Comparing lattice parameter a, elastic constant C12, elastic constant C33 and elastic constant C13 across crystals of space group I-42d that contain arsenic

The lattice parameter a, elastic constant C12, elastic constant C33 and elastic constant C13 shown below were not measured but calculated, with SevenNet-0 in SevenNet, for 8 crystals of space group I-42d that contain arsenic.

<table>
<tr><th>crystal</th><th>a (Å)</th><th>C12 (GPa)</th><th>C33 (GPa)</th><th>C13 (GPa)</th></tr>
<tr><td>CdSiAs2</td><td>6.0104</td><td>53</td><td>66.94</td><td>48.5</td></tr>
<tr><td>GaBAs2</td><td>5.3406</td><td>68</td><td>107.07</td><td>64.4</td></tr>
<tr><td>ZnGeAs2</td><td>5.7587</td><td>52</td><td>74.37</td><td>48.6</td></tr>
<tr><td>GaInAs2</td><td>5.9885</td><td>36</td><td>66.75</td><td>37.2</td></tr>
<tr><td>CdGeAs2</td><td>6.0891</td><td>45</td><td>59.07</td><td>42.1</td></tr>
<tr><td>MgSiAs2</td><td>5.9098</td><td>52</td><td>73.71</td><td>47.2</td></tr>
<tr><td>GaAlAs2</td><td>5.7415</td><td>48</td><td>92.09</td><td>47.9</td></tr>
<tr><td>MgGeAs2</td><td>6.0149</td><td>46</td><td>56.81</td><td>39.8</td></tr>
</table>

There is a clear inverse trend between the elastic constant C33 and the lattice parameter a. On the whole, the crystals with a higher elastic constant C33 show a smaller lattice parameter a. We should not expect the rule to hold for every pair. For CdSiAs2 and GaInAs2, the elastic constant C33 values are 66.94 GPa and 66.75 GPa, so CdSiAs2 has the higher one, but the lattice parameter a values are 6.0104 Å and 5.9885 Å, and the lattice parameter a of CdSiAs2 is larger. Of all the crystals listed, CdGeAs2 has the largest lattice parameter a (6.0891 Å) and GaBAs2 the smallest (5.3406 Å).